# Results for crystals that contain aluminium: volume per atom, Fermi velocity and density

Calculated values of volume per atom, Fermi velocity and density are given for 14 crystals that contain aluminium. All calculations were carried out in Quantum ESPRESSO at the revPBE level.

| crystal | volume per atom (Å³) | mean Fermi velocity (×10⁵ m/s) | density (g/cm³) |
|---|---|---|---|
| TiAl (R-3m) | 17.08 | 2.802 | 3.6 |
| Li2AlPd (F-43m) | 14.57 | 8.393 | 4.2 |
| Mg2AlPd (F-43m) | 17.24 | 10.351 | 4.4 |
| NbAl2 (P6/mmm) | 16.49 | 4.035 | 4.9 |
| NbAl (R-3m) | 17.57 | 4.619 | 5.7 |
| AlNi (CsCl type) | 12.32 | 7.103 | 5.8 |
| Zr3Al (Cu3Au type) | 21.32 | 3.126 | 5.9 |
| AlMo (R-3m) | 15.78 | 5.693 | 6.5 |
| Zn2AlPd (F-43m) | 14.96 | 12.620 | 7.3 |
| AlPd (CsCl type) | 14.75 | 9.852 | 7.5 |
| AlRu (CsCl type) | 13.70 | 5.302 | 7.8 |
| TaAl (R-3m) | 17.51 | 4.686 | 9.9 |
| TaAl (P4/mmm) | 16.94 | 5.642 | 10.2 |
| AlPt3 (Cu3Au type) | 15.18 | 3.698 | 16.7 |

Among the listed crystals, the density of AlPt3 is highest and that of TiAl is lowest, with 16.7 g/cm³ and 3.6 g/cm³ respectively. From these values, no systematic dependence of the volume per atom on the density can be identified. The relation used for density is the mean atomic mass divided by the volume per atom. For masses in u and volumes in Å³, a factor of 1.6605 is applied to express the result in g/cm³.